### Table of crystals that contain bismuth with formation energy and transverse speed of sound

The table holds 13 crystals that contain bismuth. It lists their formation energy and transverse speed of sound. SevenNet 0.13.0 was used to compute these with SevenNet-0.

| crystal | formation energy (eV/atom) | transverse speed of sound (km/s) |
|---|---|---|
| NaBiO2 (R-3m) | -1.3454 | 2.069 |
| Li2Pd4BiAsO8 (P4mm) | -1.0256 | 1.743 |
| KHf2BiO6 (P4/mmm) | -2.6672 | 3.070 |
| CsK3Ag2Bi2 (Pm) | -0.3496 | 1.109 |
| ScAlBi2O6 (P-6m2) | -2.1613 | 2.394 |
| Ba2Na4SrCaBi4 (C2/m) | -0.7159 | 1.344 |
| Sc2PdPtBi2 (R3m) | -0.8953 | 1.378 |
| LuAl2BiO6 (R3) | -2.7144 | 3.223 |
| NaBiSeS (Pmn2_1) | -0.6155 | 1.477 |
| V4Fe4BiSb3 (P-43m) | -0.0146 | 1.176 |
| YBi2 (Cmce) | -0.5979 | 1.188 |
| CaLaBi (I4/mmm) | -0.7444 | 1.402 |
| Lu2YBi3O9 (P31m) | -2.3662 | 1.464 |

The highest transverse speed of sound belongs to LuAl2BiO6, with 3.223 km/s. The lowest belongs to CsK3Ag2Bi2, with 1.109 km/s. Crystals with a higher transverse speed of sound mostly have a lower formation energy. This is a tendency, not a strict rule.

NaBiSeS and Sc2PdPtBi2 go against this tendency. NaBiSeS has the higher transverse speed of sound, 1.477 km/s against 1.378 km/s. Yet its formation energy is higher, -0.6155 eV/atom against -0.8953 eV/atom. The 6 crystals that contain oxygen have a mean transverse speed of sound of 2.327 km/s. The remaining crystals average 1.296 km/s. NaBiSeS and Lu2YBi3O9 have nearly the same transverse speed of sound, 1.477 km/s and 1.464 km/s. Their formation energy differs clearly, -0.6155 eV/atom against -2.3662 eV/atom.